### Comparing substitution energy and maximum gap near the Fermi level across arsenic-doped crystals

For 6 arsenic-doped crystals, we worked out the substitution energy and maximum gap near the Fermi level. The method was PBE+D3(BJ), and the program was GPAW 26.7.0. The table shows the values.

```json
[
  {"crystal": "ZrHfS4", "crystal structure": "P2/m", "defect": "As-doped, +2% biaxial strain in the (100) plane, cell of 24 atoms", "substitution energy (eV)": 2.76, "max. gap near the Fermi level (eV)": 0.438},
  {"crystal": "WSeS", "crystal structure": "P-3m1", "defect": "As-doped, +1.5% biaxial strain in the (0001) plane, cell of 24 atoms", "substitution energy (eV)": 1.97, "max. gap near the Fermi level (eV)": 0.407},
  {"crystal": "GaIn3Se2S2", "crystal structure": "P3m1", "defect": "As-doped, cell of 32 atoms", "substitution energy (eV)": 1.82, "max. gap near the Fermi level (eV)": 0.271},
  {"crystal": "W2SeS3", "crystal structure": "P3m1", "defect": "As-doped, cell of 24 atoms", "substitution energy (eV)": 1.59, "max. gap near the Fermi level (eV)": 0.493},
  {"crystal": "MoSeS", "crystal structure": "P-6m2", "defect": "As-doped, cell of 36 atoms", "substitution energy (eV)": 1.42, "max. gap near the Fermi level (eV)": 0.246},
  {"crystal": "WSe2", "crystal structure": "P6_3/mmc", "defect": "As-doped, +4.5% biaxial strain in the (0001) plane, cell of 24 atoms", "substitution energy (eV)": 1.39, "max. gap near the Fermi level (eV)": 0.233}
]
```

As-doped ZrHfS4 has the highest substitution energy in the table, at 2.76 eV. As-doped WSe2 has the lowest substitution energy, at 1.39 eV. In most cases, a larger maximum gap near the Fermi level goes with a higher substitution energy. There may be exceptions. As-doped W2SeS3 and As-doped WSeS go against this trend. The maximum gap near the Fermi level of As-doped W2SeS3 is larger (0.493 eV against 0.407 eV). But its substitution energy is lower (1.59 eV against 1.97 eV).